Crystals that contain sulfur: mean nearest-neighbour distance and bulk modulus

The table lists the mean nearest-neighbour distance and bulk modulus of 9 crystals that contain sulfur. All values were calculated with GFN1-xTB in tblite 0.8.0.

<table>
<tr><th>crystal</th><th>structure</th><th>mean nearest-neighbour distance (Å)</th><th>bulk modulus (GPa)</th></tr>
<tr><td>Nb2Mo2Se5S</td><td>Pm</td><td>2.570</td><td>65</td></tr>
<tr><td>TaW3S8</td><td>Pmm2</td><td>2.413</td><td>63</td></tr>
<tr><td>WSeS</td><td>P6_3mc</td><td>2.454</td><td>60</td></tr>
<tr><td>NbW3Se2S6</td><td>P3m1</td><td>2.440</td><td>60</td></tr>
<tr><td>WSeS</td><td>P-6m2</td><td>2.467</td><td>59</td></tr>
<tr><td>TaWMo2S8</td><td>P3m1</td><td>2.443</td><td>58</td></tr>
<tr><td>W2Mo2SeS7</td><td>Pm</td><td>2.431</td><td>57</td></tr>
<tr><td>ZrNbMo4S12</td><td>Cm</td><td>2.453</td><td>51</td></tr>
<tr><td>NbMo2S6</td><td>Cm</td><td>2.440</td><td>50</td></tr>
</table>

Is the mean nearest-neighbour distance related to the bulk modulus here? The table shows no clear link. Nb2Mo2Se5S has the largest mean nearest-neighbour distance in the table, 2.570 Å. The smallest mean nearest-neighbour distance belongs to TaW3S8, with 2.413 Å.

Whether all of these crystals can be made is not shown by calculations of this kind. Some exist only on paper.